## Computed effective hole mass and band gap for crystals of three elements

The table lists the effective hole mass and band gap of 9 crystals of three elements, calculated with PBE+D3(BJ) in GPAW 26.7.0. All structures had first been relaxed with PBE. The mean atomic mass came from the formula, not from the calculations.

| crystal | structure | hole mass (mₑ) | mean atomic mass (u) | band gap (eV) |
|---|---|---|---|---|
| ZnBi2S4 | I-42d | 2.3 | 87.4 | 1.28 |
| LiBiO3 | R-3 | 3.4 | 52.8 | 1.20 |
| Lu2ZnS4 | spinel | 0.4 | 77.7 | 0.70 |
| Zn3HgS4 | P3m1 | 0.4 | 65.6 | 0.83 |
| Cu2ICl | Pmc2_1 | 0.6 | 72.4 | 0.52 |
| AlGaS3 | R-3 | 0.6 | 38.6 | 1.38 |
| LiGaC | P6_3/mmc | 0.3 | 29.6 | 1.13 |
| Al2SbAs | Pca2_1 | 0.2 | 62.7 | 1.25 |
| CuSbS2 | Pnma | 4.6 | 62.4 | 0.71 |

The mean atomic mass and the effective hole mass did not appear to be related in any clear way here. Al2SbAs and CuSbS2 had nearly the same mean atomic mass, 62.7 u and 62.4 u, but clearly different effective hole mass: 0.2 mₑ against 4.6 mₑ. The effective hole mass ranged from 0.2 mₑ for Al2SbAs to 4.6 mₑ for CuSbS2.

Measured band gaps are usually larger than those obtained with PBE+D3(BJ).